**Exercise: minimum direct gap, density and effective hole mass for a set of crystals of space group C2/m that contain sulfur**

We calculated the minimum direct gap, density and effective hole mass for 8 crystals of space group C2/m that contain sulfur with PBE+D3(BJ) in VASP. The results are given in the table.

```
crystal    minimum direct gap (eV)  density (g/cm³)  hole mass (mₑ)
Zr3Se2S4                      0.74              4.6           0.560
ZrSn2S6                       0.81              4.3           0.516
MoSeS                         1.34              6.2           0.842
Zr2Hf3S10                     0.92              5.3           0.651
Zr2PtSnS8                     0.92              4.9           0.523
BiSeS                         0.94              7.1           0.469
PtSn3S8                       1.07              5.2           0.717
WMoS4                         1.55              6.5           0.681
```

Crystals with a higher density mostly had a larger minimum direct gap as well, though the tendency was not strict. Comparing BiSeS with MoSeS gave a counterexample. The density of BiSeS, 7.1 g/cm³, was higher than that of MoSeS, 6.2 g/cm³, whereas its minimum direct gap, 0.94 eV, was smaller than the 1.34 eV found for MoSeS. Taking only the 4 crystals that contain zirconium, we obtained a mean density of 4.8 g/cm³, compared with 6.2 g/cm³ for all others.